We report the calculated distance to the site's neighbours, maximum gap near the Fermi level and change in volume per atom of 16 hydrogen-doped crystals. All values come from r2SCAN runs in the unnamed plane-wave code.

| crystal | crystal structure | defect | mean distance to neighbours (Å) | max. gap near the Fermi level (eV) | change in volume (%) |
|---|---|---|---|---|---|
| Cu2O | Pn-3m | H-doped, cell of 24 atoms | 1.6094 | 0.9 | -3.74 |
| AlCuO2 | P6_3/mmc | H-doped, cell of 32 atoms | 1.9452 | 2.0 | 0.38 |
| MgZn7O8 | Pm | H-doped, cell of 32 atoms | 2.0301 | 2.0 | 0.68 |
| In2O3 | R-3c | H-doped, cell of 40 atoms | 2.3269 | 2.1 | 0.98 |
| LaCuO2 | R-3m | H-doped, cell of 32 atoms | 1.4969 | 2.3 | -0.35 |
| SnO2 | Pbcn | H-doped, cell of 24 atoms | 2.1668 | 2.5 | 2.21 |
| Bi2SiO5 | Cmc2_1 | H-doped, cell of 32 atoms | 1.4992 | 3.1 | 1.56 |
| Zr2HfTiO8 | I-42m | H-doped, cell of 24 atoms | 1.9005 | 3.2 | -0.32 |
| In2Si2O7 | C2/m | H-doped, cell of 44 atoms | 1.4968 | 3.5 | 1.29 |
| Ca2SnO4 | Pbam | H-doped, cell of 56 atoms | 2.0115 | 3.5 | 0.60 |
| SiO2 | C2/c | H-doped, cell of 24 atoms | 1.7155 | 3.6 | 2.37 |
| BaZrO3 | cubic perovskite | H-doped, cell of 40 atoms | 2.1836 | 3.8 | 0.18 |
| La2O3 | P-3m1 | H-doped, cell of 45 atoms | 2.4461 | 4.2 | -0.05 |
| CaO | rock salt | H-doped, cell of 54 atoms | 2.4969 | 4.2 | 0.21 |
| Al3GaO6 | Cm | H-doped, cell of 40 atoms | 2.1592 | 4.6 | 2.15 |
| LiF | rock salt | H-doped, cell of 54 atoms | 2.0032 | 8.1 | 0.11 |

The largest change in volume per atom belongs to H-doped SiO2 (2.37 %), the smallest to H-doped Cu2O (-3.74 %). Across these crystals, the change in volume per atom does not follow the maximum gap near the Fermi level in any evident way. The 3 crystals that contain copper have a mean change in volume per atom of -1.24 %, the others one of 0.92 %.